This table collects 7 crystals with the rock-salt structure together with their density of states near the Fermi level, maximum zone-centre phonon frequency without LO shift, Fermi velocity and lattice parameter a. The values come from calculations with LAK, run in VASP 6.6.1.

```
crystal  DOS within 0.2 eV of the Fermi level (states/eV per atom)  max. phonon at Γ, no LO shift (cm⁻¹)  mean Fermi velocity (×10⁵ m/s)  a (Å)
TiN                                                            0.4                                 532.1                             7.2   4.27
NbC                                                            0.4                                 492.5                             8.4   4.51
HfN                                                            0.3                                 488.2                            11.0   4.55
NbN                                                            0.5                                 375.2                             8.6   4.45
YTe                                                            0.6                                 162.3                             7.9   6.25
LaTe                                                           0.7                                 141.7                             6.6   6.60
BiTe                                                           0.8                                  76.3                            11.7   6.63
```

Of all the crystals in the table, BiTe has the highest density of states near the Fermi level, 0.8 states/eV per atom, and HfN has the lowest, 0.3 states/eV per atom. There is a tendency here: a higher density of states near the Fermi level usually goes along with a lower maximum zone-centre phonon frequency without LO shift. Here is one case that does not fit: the density of states near the Fermi level is 0.4 states/eV per atom for TiN and 0.3 states/eV per atom for HfN, while the maximum zone-centre phonon frequency without LO shift is 532.1 cm⁻¹ for TiN and 488.2 cm⁻¹ for HfN, so TiN has the higher maximum zone-centre phonon frequency without LO shift of the two.